## Crystals that contain sodium: density and minimum direct gap

The table below lists 6 crystals that contain sodium. For each crystal it gives the density and minimum direct gap. All values were calculated with PBE+D3(BJ) in VASP.

| crystal | structure | density (g/cm³) | minimum direct gap (eV) |
|---|---|---|---|
| NaSbP2Se6 | C2 | 4.351 | 1.16 |
| NaPBr4 | Cmcm | 3.155 | 1.61 |
| Na2Se | antifluorite | 2.762 | 2.20 |
| NaNbSe2O7 | Cmcm | 4.181 | 2.57 |
| Na2S | antifluorite | 1.948 | 2.65 |
| K2NaCl3 | I4/mmm | 2.055 | 5.02 |

A pattern appears when we sort by density. As the density becomes higher, the minimum direct gap mostly becomes smaller. Some crystals may break the pattern. Not every crystal follows this trend. Compare NaNbSe2O7 with NaPBr4. NaNbSe2O7 has the higher density of the two, 4.181 g/cm³ against 3.155 g/cm³. Yet its minimum direct gap is larger, 2.57 eV against 1.61 eV. Take the 3 crystals that contain selenium. Their minimum direct gap averages 1.98 eV. The other crystals average 3.09 eV. Let us start with the minimum direct gap. K2NaCl3 has the largest minimum direct gap in the table, at 5.02 eV. NaSbP2Se6 has the smallest, at 1.16 eV.